This table reports the density and elastic constant C12 of 15 crystals of space group P6_3/mmc, calculated with PET-OMat-S using UPET. Mean atomic masses were obtained from the formulas and are not outputs of the calculations.

| crystal | density (g/cm³) | C12 (GPa) | mean atomic mass (u) |
|---|---|---|---|
| MgSc2N | 2.973 | 57.73 | 32 |
| Li3Sb | 2.987 | 14.60 | 36 |
| ScInS2 | 4.077 | 26.27 | 56 |
| ScTi2N | 4.209 | 73.14 | 39 |
| BaNiS3 | 4.421 | 34.31 | 58 |
| BaMoS3 | 4.689 | 34.79 | 66 |
| V2AlN | 5.024 | 55.29 | 36 |
| MgVAs2 | 5.188 | 41.06 | 56 |
| GaInSe3 | 5.408 | 58.45 | 84 |
| YAl3NiPd | 5.495 | 60.04 | 56 |
| Ti2SnP | 5.620 | 75.81 | 61 |
| Nb2AlC | 6.298 | 73.18 | 56 |
| LiScTa | 6.950 | 47.39 | 78 |
| GdCrGe3 | 7.667 | 79.61 | 85 |
| VWN2 | 11.572 | 211.92 | 66 |

With 211.92 GPa, VWN2 shows the highest elastic constant C12 in the table, while the lowest elastic constant C12, 14.60 GPa, belongs to Li3Sb. Crystals with a higher density tend to have a higher elastic constant C12 as well. Compared with ScTi2N, LiScTa has a higher density (6.950 g/cm³ vs. 4.209 g/cm³) and still a lower elastic constant C12 (47.39 GPa vs. 73.14 GPa), contrary to the trend. Averaged over the 4 entries that contain nitrogen, the elastic constant C12 is 99.52 GPa, whereas the remaining crystals average 49.59 GPa.